Formation energy, density and mean nearest-neighbour distance of crystals of four elements

Calculated formation energy, density and mean nearest-neighbour distance of 9 crystals of four elements. Method PBEsol, program VASP 6.6.1. Mean atomic mass: from the formula, not from the calculations.

```
crystal            formation energy (eV/atom)  density (g/cm³)  mean nearest-neighbour distance (Å)  mean atomic mass (u)
ZrTi3S2O6 (C2/m)                      -2.5555              4.3                                 2.02                  32.9
B6As2PN3 (Cm)                         -0.1873              4.4                                 1.69                  24.0
Al3Ga4Sb3N4 (Cm)                      -0.3225              5.6                                 2.10                  55.8
GaIn4Sb4N (Cm)                         0.0255              6.0                                 2.49                 103.0
Ga3InSb2N6 (P31m)                      0.0362              6.3                                 2.01                  54.3
YGaIn2O6 (R3)                         -2.2042              6.6                                 2.06                  48.4
ZnHg3Te2S2 (P3m1)                     -0.2135              7.2                                 2.53                 123.3
ZnCdHg4Se6 (Cm)                       -0.3280              7.3                                 2.56                 121.2
TiNb2CN2 (P3m1)                       -1.2131              7.4                                 2.16                  45.6
```

Mostly, a crystal with a larger mean nearest-neighbour distance also has a higher density. For Al3Ga4Sb3N4 the mean nearest-neighbour distance is larger than for Ga3InSb2N6 (2.10 Å, 2.01 Å), but the density is lower (5.6 g/cm³, 6.3 g/cm³).